# Formation energy, density and mean nearest-neighbour distance across crystals of space group Cm

We worked through 14 crystals of space group Cm in MACE, computing the formation energy, density and mean nearest-neighbour distance of each with MACE-MPA-0, and the results went into the table below.

| crystal | formation energy (eV/atom) | density (g/cm³) | mean nearest-neighbour distance (Å) |
|---|---|---|---|
| ZnCdHg2S4 | -0.4174 | 5.87 | 2.47 |
| Mg3Zn2SnO6 | -2.0537 | 4.32 | 2.01 |
| NbGa2SbO8 | -2.0432 | 5.16 | 1.92 |
| Al4GaAs5 | -0.4606 | 3.91 | 2.48 |
| Zr2Hf4P5C | -1.2178 | 8.69 | 2.48 |
| Zn3CdHg2S6 | -0.5270 | 5.34 | 2.41 |
| Mg2Zn2CdO5 | -1.9489 | 4.71 | 2.01 |
| Al7GaN8 | -1.3454 | 3.56 | 1.91 |
| Sc2Nb2AlGa3Sb4 | -0.2938 | 6.90 | 2.80 |
| Ta3Se3S | -0.6934 | 10.09 | 2.60 |
| AlGa3AsN3 | -0.4137 | 5.28 | 2.02 |
| In5Sb2As3 | -0.1821 | 5.37 | 2.72 |
| Mg2Ge2Te3Se2S | -0.4219 | 4.78 | 2.65 |
| GaIn2P3 | -0.2792 | 4.39 | 2.48 |

We saw mean nearest-neighbour distance follow formation energy in the main, so that a higher formation energy usually went with a larger mean nearest-neighbour distance. One exception was AlGa3AsN3 against Ta3Se3S. AlGa3AsN3 had the higher formation energy (-0.4137 eV/atom against -0.6934 eV/atom), yet its mean nearest-neighbour distance was smaller, 2.02 Å against 2.60 Å. The formation energy alone did not settle the mean nearest-neighbour distance. AlGa3AsN3 at -0.4137 eV/atom and Mg2Ge2Te3Se2S at -0.4219 eV/atom were close in formation energy, yet their mean nearest-neighbour distances were 2.02 Å and 2.65 Å. The largest mean nearest-neighbour distance in the table belonged to Sc2Nb2AlGa3Sb4 (2.80 Å), and the smallest mean nearest-neighbour distance belonged to Al7GaN8 (1.91 Å).